Below are 12 crystals of space group Imm2 that contain sulfur. For each one the table gives the lattice thermal conductivity at 300 K, lattice parameter a and minimum optical phonon frequency, as calculated with r2SCAN in the unnamed plane-wave code.

```
crystal    lattice thermal conductivity at 300 K (W/(m K))  a (Å)  min. optical phonon at Γ (cm⁻¹)
MgCd2SeS2                                              8.0   4.18                             53.3
BeHg2S3                                                1.5   3.84                             23.4
Al2Se2S                                               13.0   3.83                             95.3
ZnCdHgS3                                               1.8   4.02                             28.4
Cu2SnS3                                                6.4   3.88                             65.2
Zn2CdS3                                               13.3   3.90                             63.7
Ga2Se2S                                               10.2   3.84                             83.5
Zn3TeSeS                                              12.1   4.06                             59.0
MgHg2S3                                                1.3   4.14                             25.4
Cu2GeS3                                                6.5   3.75                             68.5
Cd3TeSeS                                               4.5   4.39                             35.5
ZnCd2SeS2                                              9.2   4.10                             52.8
```

A higher minimum optical phonon frequency mostly comes with a higher lattice thermal conductivity at 300 K in this table, though not in every case. Exceptions exist. For Cu2SnS3, the minimum optical phonon frequency is 65.2 cm⁻¹ and the lattice thermal conductivity at 300 K 6.4 W/(m K), for ZnCd2SeS2 they are 52.8 cm⁻¹ and 9.2 W/(m K), so the minimum optical phonon frequency of Cu2SnS3 is higher while its lattice thermal conductivity at 300 K is lower. Splitting the table, the 3 entries that contain mercury come out at a mean minimum optical phonon frequency of 25.7 cm⁻¹, compared with 64.1 cm⁻¹ for the remainder.